The table below lists the density of states near the Fermi level and density of 9 crystals that contain indium, as I calculated them with PBE in VASP 6.6.1. I did not calculate the mean atomic mass. It follows directly from the formula of each crystal.

```
crystal	structure	DOS within 0.2 eV of the Fermi level (states/eV per atom)	mean atomic mass (u)	density (g/cm³)
YInB2N4	Pmm2	0.05	35.2	5.12
GaIn3Sb3N	Pmm2	0.20	99.2	5.75
BeInP	P4/nmm	0.21	51.6	4.72
InAu2Sb2	I4/mmm	0.35	150.5	9.36
Zn6InBi	R-3m	0.37	89.5	7.38
BaIn4Ge3	P4/mmm	0.50	101.8	6.07
In2Ni3Sn2	C2/m	0.60	91.9	8.16
InBi	NiAs type	0.64	161.9	8.43
VInSnC	P3m1	0.70	74.1	6.11
```

In this table the highest density belongs to InAu2Sb2, with 9.36 g/cm³, and the lowest density to BeInP, with 4.72 g/cm³. Crystals with a higher density mostly have a higher mean atomic mass as well. One deviation concerns Zn6InBi and GaIn3Sb3N: with 7.38 g/cm³ against 5.75 g/cm³, Zn6InBi has the higher density, yet its mean atomic mass, 89.5 u, is lower than the 99.2 u of GaIn3Sb3N. The volume per atom explains the result. For GaIn3Sb3N it is 28.67 Å³, for Zn6InBi only 20.14 Å³, and this outweighs the heavier atoms of GaIn3Sb3N, so GaIn3Sb3N is the less dense of the two.